The table below lists the volume per atom, density and maximum atomic spin moment of 11 crystals of space group Pa-3, as they were calculated with PBEsol in VASP.

```
crystal,volume per atom (Å³),density (g/cm³),max. spin moment of an atom (μB)
FeSb2,20.363,8.1,1.41
MoTe2,24.608,7.9,1.70
CoSe2,15.687,7.7,0.00
MnSe2,16.246,7.3,1.17
MoAs2,19.727,6.9,1.73
MnO2,8.493,5.7,2.78
MnS2,13.394,4.9,1.10
CrS2,14.842,4.3,2.28
VS2,15.844,4.0,1.46
NiN2O6,11.053,3.0,1.55
MnN2O6,12.405,2.7,4.49
```

Crystals with a higher density tended to have a larger volume per atom as well. An exception was found in MnO2 and VS2. Although the density was higher for MnO2 (5.7 g/cm³) than for VS2 (4.0 g/cm³), the volume per atom of MnO2 was smaller: 8.493 Å³ against 15.844 Å³.

A further exception was CoSe2. Its density (7.7 g/cm³) was higher than that of MoAs2 (6.9 g/cm³), yet its volume per atom (15.687 Å³) was smaller than the 19.727 Å³ found for MoAs2. The density of a crystal is its mean atomic mass divided by its volume per atom. With the mass in u and the volume in Å³, the quotient was multiplied by 1.6605 to express it in g/cm³. The volume per atom increased step by step along the series MnO2 8.493 Å³, MnS2 13.394 Å³, MnSe2 16.246 Å³, in which one element moved down its group and nothing else changed. Of all the crystals listed, MoTe2 had the largest volume per atom and MnO2 the smallest.